**Maximum gap near the Fermi level and maximum atomic spin moment for a set of point defects in crystals that contain oxygen**

We calculated the maximum gap near the Fermi level and maximum atomic spin moment of 15 point defects in crystals that contain oxygen with PW91 in VASP 6.6.1, and the table summarizes the results. The crystal structures had been relaxed with PBEsol before these calculations.

<table>
<tr><th>crystal</th><th>crystal structure</th><th>defect</th><th>max. gap near the Fermi level (eV)</th><th>max. spin moment of an atom (μB)</th></tr>
<tr><td>MgSnO3</td><td>R-3</td><td>In-doped, cell of 40 atoms</td><td>2.722</td><td>0.10</td></tr>
<tr><td>ZrHfGe2O8</td><td>I-4</td><td>Ga-doped, cell of 24 atoms</td><td>4.051</td><td>0.10</td></tr>
<tr><td>Sr3ZrTi2O9</td><td>P-3m1</td><td>Bi-doped, cell of 45 atoms</td><td>1.271</td><td>0.17</td></tr>
<tr><td>GaInCu2O4</td><td>P-3m1</td><td>Ga vacancy, cell of 31 atoms</td><td>0.384</td><td>0.21</td></tr>
<tr><td>Y2TaNbO8</td><td>P1</td><td>P-doped, cell of 24 atoms</td><td>1.007</td><td>0.22</td></tr>
<tr><td>Li2PNO2</td><td>Cmc2_1</td><td>Si-doped, cell of 36 atoms</td><td>5.619</td><td>0.22</td></tr>
<tr><td>CaCO3</td><td>R-3c</td><td>25% Al</td><td>4.126</td><td>0.26</td></tr>
<tr><td>BaZrP2O8</td><td>P-3m1</td><td>Si-doped, cell of 36 atoms</td><td>4.027</td><td>0.34</td></tr>
<tr><td>ScAlIn2O6</td><td>P-6m2</td><td>Sc vacancy, cell of 39 atoms</td><td>1.809</td><td>0.45</td></tr>
<tr><td>Al2GaInO6</td><td>Cm</td><td>Al vacancy (6-fold site), cell of 29 atoms</td><td>2.682</td><td>0.51</td></tr>
<tr><td>Ca2GeO4</td><td>P2_1/c</td><td>N-doped, cell of 28 atoms</td><td>2.931</td><td>0.53</td></tr>
<tr><td>BaSrTi2O6</td><td>P4mm</td><td>Ti vacancy (site 1 of 2), cell of 29 atoms</td><td>1.739</td><td>0.54</td></tr>
<tr><td>GeO2</td><td>P3_221</td><td>16.7% N</td><td>1.604</td><td>0.58</td></tr>
<tr><td>Hf2SiGeO8</td><td>I-4</td><td>Hf vacancy (site 2 of 2), cell of 23 atoms</td><td>3.834</td><td>0.61</td></tr>
<tr><td>NaH3SO5</td><td>Cc</td><td>10% N</td><td>3.598</td><td>0.62</td></tr>
</table>

Knowing the maximum gap near the Fermi level of a crystal in this table tells you little about its maximum atomic spin moment. Averaged over the 3 crystals that contain indium, the maximum gap near the Fermi level is 1.625 eV. For the remaining crystals the mean is 3.044 eV.